Below are 17 crystals of two elements. Their density and volume per atom come from calculations with PBEsol0 in VASP 6.6.1. We did not calculate the mean atomic mass. It comes directly from the formula of each crystal.

```
crystal             density (g/cm³)  mean atomic mass (u)  volume per atom (Å³)
InTe (rock salt)                7.1                121.21                  28.4
PbS (rock salt)                 7.7                119.63                  25.7
HgS (zinc blende)               7.7                116.33                  25.1
HgS (WC type)                  10.3                116.33                  18.8
GaSb (zinc blende)              5.7                 95.74                  27.8
CdSe (zinc blende)              5.7                 95.69                  28.0
HfC (rock salt)                13.0                 95.25                  12.1
AgBr (rock salt)                6.7                 93.89                  23.2
GaAs (zinc blende)              5.4                 72.32                  22.2
ZnSe (zinc blende)              5.4                 72.18                  22.4
BeTe (zinc blende)              5.2                 68.31                  22.0
CdO (rock salt)                 8.4                 64.20                  12.7
MoP (WC type)                   7.6                 63.46                  13.8
GaP (zinc blende)               4.2                 50.35                  19.9
ZnS (zinc blende)               4.2                 48.72                  19.3
BAs (zinc blende)               5.3                 42.87                  13.4
SiC (zinc blende)               3.3                 20.05                  10.2
```

The density and the mean atomic mass tend to rise together. A crystal with a higher density usually has a higher mean atomic mass too. An exception is CdO. Its density is higher than that of GaSb, at 8.4 g/cm³ against 5.7 g/cm³. Its mean atomic mass is lower, though, at 64.20 u against 95.74 u. The volume per atom is 27.8 Å³ for GaSb. For CdO it is 12.7 Å³. This larger volume makes GaSb less dense, although its atoms are heavier. Of the crystals in the table, 10 have the zinc-blende structure. On average, their density is 5.2 g/cm³. For the remaining ones it is 8.7 g/cm³.